Listed below are 11 films with (11-20) faces that contain iridium. Their mean nearest-neighbour distance and work function were calculated in VASP 6.6.1 with PBE.

| crystal | crystal structure | film | mean nearest-neighbour distance (Å) | work function (eV) |
|---|---|---|---|---|
| Li2IrReO6(11-20) | R-3 | 7.7 Å | 1.89 | 5.497 |
| CoIrSi4(11-20) | R-3m | 7.8 Å | 2.32 | 4.867 |
| Co2Ir(11-20) | CdI2 type | 5.3 Å | 2.39 | 4.742 |
| IrRuSi4(11-20) | R-3m | 6.0 Å | 2.41 | 4.697 |
| Pd2Ir2SiGe(11-20) | P3m1 | 4.1 Å | 2.42 | 4.831 |
| CoIr(11-20) | R-3m | 4.0 Å | 2.45 | 4.563 |
| Al3PtIr(11-20) | P3m1 | 4.2 Å | 2.50 | 4.626 |
| GaIr2Pb(11-20) | P-6m2 | 7.9 Å | 2.55 | 4.765 |
| IrRu(11-20) | R-3m | 5.4 Å | 2.56 | 4.819 |
| IrTe2(11-20) | CdI2 type | 9.8 Å | 2.60 | 4.835 |
| Ir(11-20) | hcp | 5.5 Å | 2.63 | 4.938 |

Mean nearest-neighbour distance shows no clear dependence on work function among these crystals. The largest work function belongs to Li2IrReO6(11-20) at 5.497 eV, the smallest work function to CoIr(11-20) at 4.563 eV.